The table below lists distance to the site's neighbours, density of states near the Fermi level and change in volume per atom for 14 point defects in crystals that contain silicon. All values were calculated with PBEsol in VASP.

| crystal | crystal structure | defect | mean distance to neighbours (Å) | DOS within 0.4 eV of the Fermi level (states/eV per atom) | change in volume (%) |
|---|---|---|---|---|---|
| HfCo2Si2 | I4/mmm | 10% Fe | 2.207 | 0.55 | 0.20 |
| TaSiC2 | P3m1 | 25% P | 2.276 | 0.25 | 12.06 |
| Co3Si | P6_3/mmc | Mn-doped, cell of 24 atoms | 2.441 | 1.28 | 0.70 |
| Ni4Si3Ge | Pm | 8.33% Zn | 2.508 | 0.28 | 0.41 |
| SiSn | I-4m2 | 6.67% Ga | 2.513 | 0.17 | -1.53 |
| NiSi2 | I4/mmm | 25% Au, −0.75% biaxial strain in the (001) plane | 2.522 | 0.35 | 7.94 |
| NiPtSi | P-62m | As-doped, cell of 27 atoms | 2.551 | 0.24 | 0.83 |
| CoNi3Si8 | Pmmm | 6.25% As | 2.591 | 0.24 | 1.85 |
| Pd2SiGe | P2_1/m | 25% Zn | 2.641 | 0.25 | -0.05 |
| PtSi | Pnma | 25% Ge | 2.654 | 0.25 | 2.23 |
| Ti3Co3SiGe2 | P-62m | 16.7% Ru | 2.662 | 0.76 | 1.99 |
| CoRuSi2 | P4/mmm | Ge-doped, cell of 32 atoms | 2.675 | 0.48 | 0.83 |
| NiPtSi2 | Pmn2_1 | 12.5% In | 2.679 | 0.27 | 3.79 |
| TiSi | Cmmm | 6.25% Ge | 2.756 | 0.60 | 0.70 |

Sorting by distance to the site's neighbours doesn't bring the change in volume per atom into any clear order. For change in volume per atom, TaSiC2 with 25% P is at the top with 12.06 %. SiSn with 6.67% Ga is at the bottom with -1.53 %.